# Band gaps of crystals of space group Amm2 that contain tin

None of the values below were measured. The band gaps of these 15 crystals of space group Amm2 that contain tin were calculated with LAK in VASP 6.6.1. The structures themselves come from an earlier relaxation with PBE. Mean atomic mass comes straight from the formula rather than from the calculations.

```
crystal	band gap (eV)	mean atomic mass (u)
Ca2ZrSnO6	3.45	38.6
Ca3Ti2SnO9	3.01	31.9
KScSn2O6	1.85	41.7
Zn3AlPt3Sn	0.00	115.9
Ca2HfSnO6	3.78	47.3
Cu3AgAu2Sn2	0.00	116.2
Si3Ge4Sn	0.48	61.7
Ni2Cu3AgSn2	0.00	81.7
Al13Co2Sn	0.00	36.7
Ge5Sn3	0.00	89.9
Ba3Ti2SnO9	2.80	51.4
Ba2TiSnO6	2.78	53.7
Ca2TiSnO6	3.23	34.3
Cu5AgSn2	0.00	82.9
Si2Sn3C3	0.00	56.0
```

In the series Ca2TiSnO6 3.23 eV, Ca2ZrSnO6 3.45 eV, Ca2HfSnO6 3.78 eV, only one element changes, moving down its group, and the band gap grows every time. As a rule, the mean atomic mass falls as the band gap rises in this table.

The tendency has exceptions, among them Ba2TiSnO6 and Al13Co2Sn. Although the band gap of Ba2TiSnO6 is larger, at 2.78 eV against 0.00 eV, its mean atomic mass is higher: 53.7 u against 36.7 u. A further case is Ca2HfSnO6 set beside Ca3Ti2SnO9. Here the larger band gap belongs to Ca2HfSnO6, 3.78 eV against 3.01 eV, yet Ca2HfSnO6 comes out with a mean atomic mass of 47.3 u, which is higher than the 31.9 u of Ca3Ti2SnO9. The 7 crystals that contain oxygen have a mean band gap of 2.99 eV, the others one of 0.06 eV.